# Maximum atomic spin moment and maximum gap near the Fermi level of point defects in crystals that contain nitrogen

I used VASP 6.6.1 with TASK to calculate the maximum atomic spin moment and maximum gap near the Fermi level of 16 point defects in crystals that contain nitrogen, and the table lists the results. I took the structures from an earlier relaxation with r2SCAN.

| crystal | crystal structure | defect | max. spin moment of an atom (μB) | max. gap near the Fermi level (eV) |
|---|---|---|---|---|
| Ge3N4 | P31c | Nb-doped, cell of 28 atoms | 0.763 | 2.53 |
| SiGe5N8 | Pm | Ge vacancy (site 3 of 5), cell of 27 atoms | 0.699 | 1.91 |
| GaN | zinc blende | Ru-doped, cell of 32 atoms | 0.661 | 1.38 |
| SiGe3Sn2N8 | R3m | Ge vacancy, cell of 27 atoms | 0.624 | 0.77 |
| MgCN2 | P6_3/mmc | Au-doped, cell of 72 atoms | 0.438 | 2.56 |
| CdSiN2 | Pna2_1 | C-doped, cell of 32 atoms | 0.324 | 1.50 |
| AlN | zinc blende | Li-doped, cell of 54 atoms | 0.295 | 3.92 |
| SiGeN2O | Cc | 25% Ga | 0.282 | 4.80 |
| MgSiN2 | Pna2_1 | B-doped, cell of 32 atoms | 0.274 | 5.53 |
| Mg3MoN4 | Pmn2_1 | Ag-doped, cell of 32 atoms | 0.251 | 2.85 |
| Si3N4 | P31c | In-doped, cell of 28 atoms | 0.223 | 5.38 |
| BeSiN2 | Pna2_1 | In-doped, cell of 32 atoms | 0.221 | 6.05 |
| ZnN6 | C2 | Ag interstitial, cell of 29 atoms | 0.192 | 1.85 |
| CuBC4N4 | P-43m | Al-doped, cell of 40 atoms | 0.173 | 2.49 |
| Mg3BN3 | P4/mmm | Ge-doped, cell of 56 atoms | 0.127 | 1.08 |
| SiGe4SnN8 | I-4 | Al-doped, cell of 28 atoms | 0.115 | 2.87 |

Of the crystals in the table, In-doped BeSiN2 has the largest maximum gap near the Fermi level (6.05 eV) and the Ge vacancy in SiGe3Sn2N8 the smallest (0.77 eV). The maximum atomic spin moment does not follow the maximum gap near the Fermi level in any evident way here. Nb-doped Ge3N4 and Al-doped CuBC4N4 are almost alike in maximum gap near the Fermi level, at 2.53 eV and 2.49 eV, while their maximum atomic spin moment differs clearly, being 0.763 μB for Nb-doped Ge3N4 and 0.173 μB for Al-doped CuBC4N4.